## Crystals of space group P3m1: calculated minimum optical phonon frequency, transverse speed of sound and elastic constant C33

The following values of minimum optical phonon frequency, transverse speed of sound and elastic constant C33 for 10 crystals of space group P3m1 are calculated, not measured. The calculations used LDA as implemented in GPAW 26.7.0.

| crystal | min. optical phonon at Γ (cm⁻¹) | transverse speed of sound (km/s) | C33 (GPa) |
|---|---|---|---|
| MgHg2Te3 | 20.5 | 1.4 | 67 |
| Cd2TeSe | 28.9 | 1.6 | 85 |
| ZnHgSe2 | 31.0 | 1.7 | 117 |
| AlIn2SbAs2 | 34.5 | 2.3 | 113 |
| ZnHgS2 | 38.9 | 1.9 | 142 |
| MgZnSe2 | 51.0 | 2.2 | 105 |
| Si5Sn | 65.4 | 3.7 | 172 |
| Al2PN | 147.4 | 4.6 | 262 |
| YScAlN3 | 151.0 | 5.1 | 452 |
| HfSiC2 | 163.0 | 2.9 | 247 |

Where the minimum optical phonon frequency is higher, the transverse speed of sound is usually higher too, although the relation is not strict. Compare HfSiC2 and Al2PN: the minimum optical phonon frequency is higher for HfSiC2 (163.0 cm⁻¹ as opposed to 147.4 cm⁻¹), yet the transverse speed of sound of HfSiC2 is lower, at 2.9 km/s against 4.6 km/s. HfSiC2 has the highest minimum optical phonon frequency in the table, at 163.0 cm⁻¹, while MgHg2Te3 has the lowest, at 20.5 cm⁻¹.